**Crystals that contain scandium: calculated formation energy, transverse speed of sound and elastic constant C33**

I calculated formation energy, transverse speed of sound and elastic constant C33 for 16 crystals that contain scandium with PET-OMAD-S, using UPET. The results are collected in the table below.

```
crystal     structure  formation energy (eV/atom)  transverse speed of sound (km/s)  C33 (GPa)
Sc2GaN3         P-3m1                       −1.44                             4.441        401
ScCuAs2        P4/nmm                       −0.76                             2.872        135
Sc2CS            P3m1                       −0.86                             2.412        122
YScN2        I4_1/amd                       −1.93                             4.990        374
ScBe5          P6/mmm                       −0.20                             6.320        245
ScAlN2            R3m                       −1.50                             4.351        324
Sc4GaN5        I4/mmm                       −1.68                             5.609        378
NaSc2HgTe4     P4/mmm                       −0.82                             1.865        110
ScAl2InN4        R-3m                       −1.08                             5.023        465
Sc3C2I          P-3m1                       −0.79                             3.905        173
ScInN2         P4/nmm                       −0.94                             4.138        290
YScN2             R3m                       −1.62                             2.956        202
MgScSe2I        I-4m2                       −1.22                             1.874         93
ScAl2In3N6       P3m1                       −0.70                             3.317        259
YScAl2N4         R-3m                       −1.51                             5.088        459
YSc2BN4        I4/mmm                       −1.10                             4.108        648
```

Sorting by transverse speed of sound shows a tendency: the crystals with a higher transverse speed of sound mostly have a higher elastic constant C33. This does not hold for ScBe5 and YSc2BN4. Although ScBe5 has the higher transverse speed of sound (6.320 km/s against 4.108 km/s), its elastic constant C33 of 245 GPa is lower than that of YSc2BN4, 648 GPa. I separated the 10 crystals that contain nitrogen from the rest. Their mean transverse speed of sound is 4.402 km/s, that of the rest 3.208 km/s.